In this exercise we look at 8 films with (0001) faces. Their minimum direct gap and ionisation energy were calculated with HSEsol, using VASP, and are listed in the table. The crystal structures were relaxed beforehand with r2SCAN, a different method from the one used for these values.

```
crystal       crystal structure              film  minimum direct gap (eV)  ionisation energy (eV)
Ge(0001)               P6_3/mmc  13.4 Å, H-capped                      0.9                    4.67
Y2O3(0001)                P-3m1            11.6 Å                      5.7                    7.45
Na3Bi(0001)            P6_3/mmc             4.8 Å                      0.6                    3.06
Te(0001)                 P3_121             6.0 Å                      1.1                    6.10
GeO2(0001)               P3_221            11.4 Å                      5.7                    9.72
ScInO3(0001)                R-3            19.1 Å                      4.5                    7.25
C(0001)                P6_3/mmc   8.3 Å, H-capped                      3.4                    4.17
Sn3N4(0001)              P6_3/m             8.6 Å                      1.0                    6.49
```

For the 3 crystals that contain oxygen, the minimum direct gap averages 5.3 eV. The other crystals average 1.4 eV. In most cases, a crystal with a larger minimum direct gap also has a higher ionisation energy. Against this tendency, C(0001) has a larger minimum direct gap than Sn3N4(0001) (3.4 eV against 1.0 eV) and still a lower ionisation energy (4.17 eV against 6.49 eV).